### Results for point defects in crystals that contain copper: maximum atomic spin moment and density of states near the Fermi level

We calculated the maximum atomic spin moment and density of states near the Fermi level of 13 point defects in crystals that contain copper with r2SCAN, using the unnamed code, and collected the results in this table. All geometries were relaxed with PBEsol first, and the values here were calculated on those.

```
crystal    crystal structure                               defect  max. spin moment of an atom (μB)  DOS within 0.4 eV of the Fermi level (states/eV per atom)
ErYCu2               Heusler           Au-doped, cell of 32 atoms                              2.86                                                       0.95
Co7Cu3                  Amm2                             7.14% Ni                              1.93                                                       0.73
Co5Cu                 Pmn2_1                               10% Fe                              2.84                                                       0.72
Fe2Co3Cu3               P4mm                             8.33% Zn                              2.93                                                       0.67
AlCoNiCu               I-4m2         Ni vacancy, cell of 31 atoms                              1.58                                                       0.63
Co4Cu3                  P3m1                             4.17% Ni                              1.91                                                       0.58
CoCuAg                  P3m1                             11.1% Mn                              3.80                                                       0.50
AlCoCu2                 R-3m         Cu vacancy, cell of 35 atoms                              2.00                                                       0.49
ZnCu7                   P2/m           Fe-doped, cell of 32 atoms                              2.78                                                       0.33
Cr2CuS4               spinel     O interstitial, cell of 29 atoms                              2.61                                                       0.31
Al3Cu2Ru                Pmma           Fe-doped, cell of 24 atoms                              3.06                                                       0.29
MnCuSb                 I-4m2         Sb vacancy, cell of 23 atoms                              4.19                                                       0.24
Al2CoCu               P4/mmm  Al-on-Cu antisite, cell of 32 atoms                              0.77                                                       0.24
```

There is no clear connection between the density of states near the Fermi level and the maximum atomic spin moment for these crystals. At 4.19 μB, the maximum atomic spin moment of the Sb vacancy in MnCuSb is the largest maximum atomic spin moment here. The smallest maximum atomic spin moment is that of the Al-on-Cu antisite in Al2CoCu, at 0.77 μB. On average, the maximum atomic spin moment is 1.85 μB for the 4 crystals that contain aluminium and 2.87 μB for the rest.